This table contains 16 films with (11-20) faces. Their minimum direct gap and electron affinity were computed in CP2K with PBE. Prior to these calculations, all structures were relaxed with PBEsol.

| crystal | crystal structure | film | minimum direct gap (eV) | electron affinity (eV) |
|---|---|---|---|---|
| La2MgTiO6(11-20) | R-3 | 8.4 Å | 3.235 | 2.758 |
| MgZnO2(11-20) | R3m | 4.9 Å | 2.270 | 3.369 |
| GaAlP2(11-20) | R3m | 3.9 Å | 2.209 | 3.789 |
| Al4InAs3P2(11-20) | R3m | 4.0 Å | 2.127 | 3.819 |
| GaAlAs2(11-20) | P3m1 | 4.0 Å | 1.911 | 3.767 |
| K4TeSe(11-20) | R-3m | 11.1 Å | 1.862 | 1.920 |
| CdPbSeS(11-20) | R3m | 6.3 Å | 1.762 | 3.745 |
| AlInAsP(11-20) | R3m | 8.2 Å | 1.647 | 4.121 |
| Ga3SbAs2(11-20) | P3m1 | 8.2 Å | 1.056 | 3.917 |
| Ge4SnTe4Se(11-20) | R3m | 8.4 Å | 0.738 | 3.978 |
| GaAgBrN(11-20) | R3m | 10.0 Å | 0.727 | 5.491 |
| Sn2TeSe(11-20) | R-3m | 8.6 Å | 0.620 | 3.909 |
| Al2Ga3P4N(11-20) | R3m | 5.6 Å | 0.610 | 4.854 |
| In2SbP(11-20) | R3m | 6.6 Å | 0.569 | 4.522 |
| VGe2Sb(11-20) | R3m | 3.6 Å | 0.420 | 4.392 |
| ZnGeN2(11-20) | R3m | 9.6 Å | 0.343 | 5.032 |

Where the electron affinity is larger, the minimum direct gap is mostly smaller. This tendency is not followed by GaAgBrN(11-20) and VGe2Sb(11-20). Although GaAgBrN(11-20) has the larger electron affinity (5.491 eV, compared with 4.392 eV for VGe2Sb(11-20)), its minimum direct gap of 0.727 eV is larger than the 0.420 eV of VGe2Sb(11-20).